### Band gaps of crystals that contain gallium

For 8 crystals that contain gallium, the band gaps were calculated with r2SCAN, using VASP 6.6.1, and the results are collected in the following table. All structures were first relaxed with PBEsol, and the calculations were then performed on them. Of the quantities listed, only the mean atomic mass is obtained from the formula rather than from the calculations.

| crystal | structure | mean atomic mass (u) | band gap (eV) |
|---|---|---|---|
| Al5GaSb6 | Cm | 78 | 1.18 |
| AlGa3B2N6 | Cm | 28 | 3.32 |
| Rb2KGaF6 | Fm-3m | 39 | 6.96 |
| Al2Ga2AsP3 | Amm2 | 45 | 1.67 |
| LiGaS2 | Pna2_1 | 35 | 3.55 |
| AlGaIn2Se6 | R3 | 80 | 0.17 |
| GaSb | R-3m | 96 | 0.00 |
| GaIn5As5P | Cm | 87 | 0.30 |

In general, a larger band gap goes together with a lower mean atomic mass. An exception is Rb2KGaF6. Its band gap of 6.96 eV exceeds the 3.32 eV of AlGa3B2N6, but its mean atomic mass, 39 u, is higher than that of AlGa3B2N6, 28 u.